# A table of maximum shift of a host atom, outward shift of the neighbours and defect formation energy for boron vacancies

The table below lists the maximum shift of a host atom, outward shift of the neighbours and defect formation energy of 11 boron vacancies, all calculated with PET-OMAD-S in UPET 0.3.1.

```
crystal    crystal structure                                                                              defect  max. shift of a host atom (Å)  mean outward shift of neighbours (Å)  defect formation energy (eV)
AlBSbAs                 Pmm2                                                         B vacancy, cell of 31 atoms                           0.26                                 −0.07                        −0.518
YSc3B8                P6/mmm                                           B vacancy (site 2 of 2), cell of 23 atoms                           0.25                                  0.21                         2.833
MgHfB4                  Pmmm                                           B vacancy (site 1 of 2), cell of 23 atoms                           0.22                                  0.16                         2.741
Ti3NbB4                   Pm  B vacancy (site 1 of 4), −2.4% biaxial strain in the (010) plane, cell of 31 atoms                           0.14                                  0.14                         3.058
NaPt3B                P6/mmm                                                         B vacancy, cell of 29 atoms                           0.10                                 −0.06                         2.192
WMoB4                  P-3m1                                           B vacancy (site 4 of 4), cell of 47 atoms                           0.08                                 −0.08                         0.538
CaRh2B2                 Fddd                                                         B vacancy, cell of 29 atoms                           0.07                                 −0.03                         1.563
Ti4BS2N                P-3m1                                                         B vacancy, cell of 31 atoms                           0.05                                  0.05                         1.544
VB2                   P6/mmm                                                         B vacancy, cell of 23 atoms                           0.04                                 −0.04                         1.028
Ti2TaNbB8               Pmmm                                           B vacancy (site 1 of 2), cell of 23 atoms                           0.04                                  0.01                         1.762
TiB2                  P6/mmm                                                         B vacancy, cell of 23 atoms                           0.03                                  0.03                         1.404
```

In most cases, the crystals with a larger outward shift of the neighbours also show a higher defect formation energy. Counterexample: the B vacancy in TiB2, outward shift of the neighbours 0.03 Å, defect formation energy 1.404 eV, against the B vacancy in NaPt3B, outward shift of the neighbours −0.06 Å, defect formation energy 2.192 eV. The outward shift of the neighbours is larger for the B vacancy in TiB2, the defect formation energy lower. For outward shift of the neighbours, the extremes are the B vacancy in YSc3B8 (0.21 Å), with the largest value, and the B vacancy in WMoB4 (−0.08 Å), with the smallest value. For the defects, charge is zero, and energies are for exchanging atoms with the pure elements.